### Calculated band gap and lattice parameter c of crystals of space group I4_1md that contain selenium

This page gathers band gap and lattice parameter c for 7 crystals of space group I4_1md that contain selenium. None of these numbers are measured. They come from r2SCAN calculations run in the unnamed plane-wave code. We list the mean atomic mass for reference. It is obtained from the formula alone.

\begin{tabular}{lrrr}
\hline
crystal & mean atomic mass (u) & band gap (eV) & c (Å) \\
\hline
LuAuSeS & 120.7 & 0.0 & 12.4247 \\
LuAgSeS & 98.5 & 1.3 & 11.9867 \\
In2Se3 & 93.3 & 1.8 & 11.9706 \\
LuCuSeS & 87.4 & 1.3 & 11.3667 \\
Ga2TeSe2 & 85.0 & 2.1 & 10.8232 \\
Ga2Se3 & 75.3 & 2.3 & 11.1061 \\
Al2Se3 & 58.2 & 3.1 & 11.0691 \\
\hline
\end{tabular}

If you compare pairs of crystals, the one with the higher mean atomic mass mostly has the smaller band gap. The tendency does not hold for In2Se3 and LuCuSeS. The mean atomic mass of In2Se3 is 93.3 u and that of LuCuSeS is 87.4 u, but the band gap of In2Se3 (1.8 eV) is larger than that of LuCuSeS (1.3 eV). The mean band gap is 0.9 eV for the 3 crystals that contain sulfur and 2.3 eV for all others.